For 8 crystals of space group Imm2, the minimum optical phonon frequency and Debye temperature were calculated with SevenNet-0+D3(BJ) in SevenNet. The values are collected in the following table. The column with the mean atomic mass is derived from the formula and not from any calculation.

| crystal | mean atomic mass (u) | min. optical phonon at Γ (cm⁻¹) | elastic Debye temperature (K) |
|---|---|---|---|
| In5Sb4As | 113.6 | 32 | 151 |
| Zn5SeS4 | 53.4 | 61 | 312 |
| ZnCd2O3 | 56.4 | 62 | 256 |
| Mg5SeS4 | 32.9 | 68 | 343 |
| Hf2SiGeO8 | 48.8 | 84 | 531 |
| Ti2SiSnO8 | 30.9 | 88 | 687 |
| Ti2SiGeO8 | 27.0 | 120 | 775 |
| TaNbN2 | 75.5 | 137 | 552 |

Crystals with a higher Debye temperature tend to have a higher minimum optical phonon frequency as well. The comparison of Zn5SeS4 with ZnCd2O3 departs from the trend: the Debye temperature is 312 K for Zn5SeS4 and 256 K for ZnCd2O3, but the minimum optical phonon frequency is 61 cm⁻¹ and 62 cm⁻¹, so Zn5SeS4 has the lower value. Averaged over the 3 crystals that contain silicon, the Debye temperature is 664 K. For the remaining crystals the mean is 323 K.